Table of band gap and mean nearest-neighbour distance for a set of films with (100) faces that contain oxygen

Calculations with PBEsol in the unnamed code have now been completed for 18 films with (100) faces that contain oxygen, and the table presents the resulting band gap and mean nearest-neighbour distance.

| crystal | crystal structure | film | band gap (eV) | mean nearest-neighbour distance (Å) |
|---|---|---|---|---|
| Lu4S5O(100) | C2 | 14.7 Å | 2.4 | 2.388 |
| HfSO(100) | – | 7 Å, S at the surface | 0.0 | 2.165 |
| Ba2SnPbO6(100) | – | 9 Å, O at the surface | 0.5 | 2.156 |
| Sr2ZrHfO6(100) | I4/m | 11.5 Å | 3.9 | 2.114 |
| Ba2CuO3(100) | Immm | 7.5 Å | 0.0 | 2.104 |
| HfO2(100) | P2_1/c | 15.1 Å | 3.6 | 2.043 |
| Sr2GaSbO6(100) | I4/m | 8.3 Å | 1.2 | 2.019 |
| ZrHf3O8(100) | Cmmm | 10.3 Å | 2.6 | 2.014 |
| Mg3Zn2O5(100) | – | 13 Å, Zn at the surface | 0.0 | 2.007 |
| Ca2CuO3(100) | Immm | 8.1 Å | 0.0 | 1.991 |
| YNbO4(100) | P2_1 | 10.2 Å | 2.8 | 1.986 |
| MgZn4O5(100) | C2/m | 8.7 Å | 0.0 | 1.977 |
| KAg2AsO4(100) | I-42m | 11.8 Å | 0.5 | 1.967 |
| Zr5Ti5Se2O18(100) | – | 10 Å, Se at the surface | 2.1 | 1.965 |
| NbWO4(100) | Cmmm | 14.0 Å | 0.0 | 1.961 |
| KNa2AsO4(100) | I-42m | 5.7 Å | 3.4 | 1.941 |
| TiO(100) | C2/m | 5.3 Å | 0.0 | 1.896 |
| WO3(100) | P4/ncc | 7.9 Å | 1.9 | 1.773 |

The data do not show any evident connection between the mean nearest-neighbour distance and the band gap. For YNbO4(100) and MgZn4O5(100), the mean nearest-neighbour distances agree closely, at 1.986 Å and 1.977 Å, whereas the band gaps, 2.8 eV and 0.0 eV, are clearly distinct.